# Calculated volume per atom and lattice parameter c of crystals of space group P2_1/c that contain nitrogen

We calculated the volume per atom and lattice parameter c of 6 crystals of space group P2_1/c that contain nitrogen with MACE-MPA-0, using MACE 0.3.16, and collected the results in the table.

<table>
<tr><th>crystal</th><th>volume per atom (Å³)</th><th>c (Å)</th></tr>
<tr><td>NbNO</td><td>11.1</td><td>5.2305</td></tr>
<tr><td>TaSN</td><td>14.0</td><td>5.4819</td></tr>
<tr><td>TaNO</td><td>10.9</td><td>5.2043</td></tr>
<tr><td>Zn3N2O8</td><td>10.5</td><td>7.8515</td></tr>
<tr><td>ZnGeN2</td><td>12.4</td><td>5.5461</td></tr>
<tr><td>TaSeN</td><td>14.8</td><td>5.6798</td></tr>
</table>

There is no clear tendency between volume per atom and lattice parameter c among these crystals.